In this example we look at 12 crystals of space group Amm2. For each of them the table gives the mean nearest-neighbour distance, maximum zone-centre phonon frequency without LO shift, formation energy and density, all calculated with PET-OMAD-S using UPET.

```
crystal,mean nearest-neighbour distance (Å),"max. phonon at Γ, no LO shift (cm⁻¹)",formation energy (eV/atom),density (g/cm³)
CdSnSbCl,2.9478,146.6,-0.2545,6.337
TiTaNbRu3,2.6636,253.4,-0.4064,11.510
YNbSi4,2.5610,444.6,-0.5861,4.851
Ga4Sb3As,2.5557,229.3,-0.1527,5.528
In4SiPbP4,2.5191,464.6,0.1032,5.853
Na4Au2SeC,2.4972,573.2,-0.0993,5.953
Li2Nb3TeS6,2.4717,423.2,-1.1842,4.416
Ti3Zn4W3,2.4578,358.6,0.1047,10.767
PdPtSi,2.4358,383.9,-0.7238,12.964
Al4As3P,2.4158,395.9,-0.4608,3.393
Be7HgTe2Se6,2.2673,562.7,-0.5864,5.316
ZrHf3N2,2.2151,546.2,-1.3953,11.885
```

Of all the crystals listed, PdPtSi has the highest density (12.964 g/cm³) and Al4As3P the lowest (3.393 g/cm³). For these crystals, the maximum zone-centre phonon frequency without LO shift varies without any clear link to the density. Keep in mind that this kind of calculation does not show whether all of these crystals can be made. Some of them are known only from theory.